# Elastic constant C33, elastic constant C12 and longitudinal speed of sound across crystals with the wurtzite structure

The table below lists elastic constant C33, elastic constant C12 and longitudinal speed of sound for 11 crystals with the wurtzite structure. All values are calculated, using PBE in GPAW 26.7.0.

```
crystal	C33 (GPa)	C12 (GPa)	longitudinal speed of sound (km/s)
InSb	76.9	26.96	3.42
HgTe	62.3	28.55	2.63
GeSn	103.5	29.37	3.99
CuI	70.0	30.62	3.21
CuBr	70.5	36.01	3.39
InAs	99.3	36.36	3.93
BSb	249.7	41.39	5.91
CuCl	76.8	41.68	3.92
MnSe	71.7	43.89	4.02
CdS	87.2	45.04	4.09
InN	210.8	95.44	5.40
```

There is a rough trend. A higher longitudinal speed of sound mostly comes with a higher elastic constant C12. InSb and CuI go against this. InSb has the higher longitudinal speed of sound of the two (3.42 km/s against 3.21 km/s), but its elastic constant C12 is lower: 26.96 GPa against 30.62 GPa. Look at CuCl 41.68 GPa, CuBr 36.01 GPa, CuI 30.62 GPa. One element goes down its group, and the elastic constant C12 goes down every time.